Crystals of space group I4/mmm: density, bulk modulus and elastic constant C44

The following table collects calculated density, bulk modulus and elastic constant C44 for 14 crystals of space group I4/mmm. We obtain them with MACE-MPA-0 in MACE.

```
crystal,density (g/cm³),bulk modulus (GPa),C44 (GPa)
Sn3Te2S,5.894,41.21,11
Pb3Te2S,7.670,38.37,12
BaMg4,2.430,22.95,15
SrCaSb,3.970,33.68,20
Mg4Bi2O,6.208,41.89,22
V8Au,8.076,168.40,45
Nb2WMo2,11.163,272.66,55
V7Fe,6.617,219.00,55
Li2Ta2PbO7,7.723,114.14,76
CuPt8,19.623,241.68,84
Zr2Hf3N5,11.000,267.35,103
HfTi2N3,8.379,257.32,118
Co8Pt,10.651,209.14,145
Zr2WC3,9.221,315.51,182
```

As a rule, the bulk modulus is higher where the density is higher. Compare CuPt8 with Zr2WC3: the density is 19.623 g/cm³ for CuPt8 and 9.221 g/cm³ for Zr2WC3, while the bulk modulus is 241.68 GPa and 315.51 GPa. So the crystal with the higher density here has the lower bulk modulus. Pb3Te2S and Mg4Bi2O also break the tendency: Pb3Te2S has the higher density, 7.670 g/cm³ against 6.208 g/cm³, but its bulk modulus of 38.37 GPa is lower than the 41.89 GPa of Mg4Bi2O. The lowest density belongs to BaMg4 (2.430 g/cm³), the highest density to CuPt8 (19.623 g/cm³).